Listed here are 18 films with (111) faces together with their work function and surface energy. The calculations used PBE as implemented in GPAW.

| crystal | crystal structure | film | work function (eV) | surface energy (J/m²) |
|---|---|---|---|---|
| NiCu2(111) | fluorite | 15.9 Å | 5.0 | 1.032 |
| Pd(111) | fcc | 11.2 Å | 5.2 | 1.397 |
| FeSi2(111) | fluorite | 6.2 Å | 5.1 | 1.308 |
| ZnAl3(111) | Cu3Au type | 13.9 Å | 4.1 | 0.730 |
| TeS3(111) | Im-3m | 6.4 Å | 5.5 | 0.067 |
| LaSn3(111) | Cu3Au type | 5.6 Å | 3.7 | 0.551 |
| Tl2WCl6(111) | Fm-3m | 11.6 Å | 4.5 | 0.035 |
| Al2Pd(111) | antifluorite | 10.3 Å | 4.2 | 1.099 |
| Al(111) | fcc | 4.7 Å | 4.2 | 0.816 |
| K(111) | bcc | 12.1 Å | 2.3 | 0.136 |
| Fe(111) | bcc | 8.2 Å | 3.9 | 2.759 |
| Ag(111) | fcc | 16.8 Å | 4.4 | 0.769 |
| Ag3Pd(111) | Cu3Au type | 9.4 Å | 4.6 | 0.869 |
| MgCd3(111) | Cu3Au type | 5.1 Å | 4.0 | 0.415 |
| Cu3Pt(111) | Cu3Au type | 10.8 Å | 5.0 | 1.372 |
| YB6(111) | Pm-3m | 7.1 Å | 4.7 | 1.363 |
| W(111) | bcc | 6.4 Å | 4.1 | 3.696 |
| LiAl3(111) | Cu3Au type | 11.6 Å | 4.0 | 0.781 |

The work function and the surface energy of these crystals vary independently, as far as the table shows. W(111) and Tl2WCl6(111) mark the two ends of the range in surface energy, with 3.696 J/m² and 0.035 J/m².